# Comparing density and volume per atom in crystals that contain tellurium

What the table holds is the density and volume per atom of 8 crystals that contain tellurium, and every value comes from a MACE-MPA-0+D3(BJ) calculation run in MACE.

| crystal | density (g/cm³) | volume per atom (Å³) |
|---|---|---|
| WTeS (Cm) | 8.912 | 21.33 |
| KScTeS (R3m) | 3.818 | 26.50 |
| Sc2Sb2Te5Se (Cm) | 6.420 | 27.17 |
| GaGeTe (R-3m) | 5.456 | 27.39 |
| As2Te3 (C2/m) | 6.265 | 28.23 |
| InSb3Te4Se2 (Cm) | 6.444 | 29.59 |
| GaIn3TeSe3 (P3m1) | 5.397 | 29.95 |
| BiSbTe2 (P3m1) | 7.319 | 33.24 |

Sorting these crystals by volume per atom tells us nothing clear about their density. We get density from two numbers, the mean atomic mass and the volume per atom. Mass in u over volume in Å³, times 1.6605, is the density in g/cm³. Of all the crystals here, WTeS gives the highest density, 8.912 g/cm³, and KScTeS the lowest density, 3.818 g/cm³.